This data set lists the surface energy and mean nearest-neighbour distance of 8 films that contain gold, all calculated with MACE-MPA-0 in MACE.

| crystal | crystal structure | film | surface energy (J/m²) | mean nearest-neighbour distance (Å) |
|---|---|---|---|---|
| Ta8Au(110) | I4/mmm | 13.6 Å | 2.6 | 2.8348 |
| Zr2Au(101) | I4/mmm | 12.6 Å | 1.7 | 2.9749 |
| CuAu2Pt3(100) | C2/m | 4.2 Å | 1.5 | 2.6997 |
| AuPd(110) | CsCl type | 11.4 Å | 1.1 | 2.7871 |
| YAuPb(110) | half-Heusler | 11.9 Å | 0.9 | 2.9247 |
| AgAu(101) | P4/mmm | 12.0 Å | 0.7 | 2.9278 |
| AgAu5(100) | C2/m | 21.5 Å | 0.6 | 2.9324 |
| CuAuBi(100) | P4/nmm | 8.4 Å | 0.6 | 2.7131 |

The mean nearest-neighbour distance ranges from 2.6997 Å for CuAu2Pt3(100) up to 2.9749 Å for Zr2Au(101). The mean nearest-neighbour distances do not follow the surface energies in any clear way across this set.